# Calculated effective electron mass, band gap and effective hole mass for crystals that contain boron

This record gives calculated effective electron mass, band gap and effective hole mass for 7 crystals that contain boron. The calculations were run in GPAW 26.7.0 with rSCAN. The structures were not relaxed in these runs. They had been relaxed earlier with PBEsol. Unlike the other columns, the mean atomic mass came directly from the composition.

```
crystal     structure  mean atomic mass (u)  electron mass (mₑ)  band gap (eV)  hole mass (mₑ)
AlGa2BN4        P-42m                    29               0.298          3.518             0.6
YAl4BN6          P3m1                    24               0.386          2.284             1.0
YGa4BN6          P3m1                    39               0.235          1.956             1.1
AlBPN            P3m1                    21               0.423          1.563             0.4
AlBSbAs           R3m                    59               0.329          0.906             0.2
Al3GaInBP6         Cm                    39               0.274          0.698             0.4
Al3InB2P6          Cm                    34               0.349          0.600             0.4
```

A higher mean atomic mass mostly went together with a smaller effective electron mass. Against the tendency, AlBSbAs shows a higher mean atomic mass than YGa4BN6 (59 u vs. 39 u), while its effective electron mass is larger (0.329 mₑ vs. 0.235 mₑ). A mean effective electron mass of 0.269 mₑ was found for the 3 crystals that contain gallium, compared with 0.372 mₑ for the remainder. The upper end of the effective electron mass range was 0.423 mₑ, for AlBPN. The lower end was 0.235 mₑ, for YGa4BN6.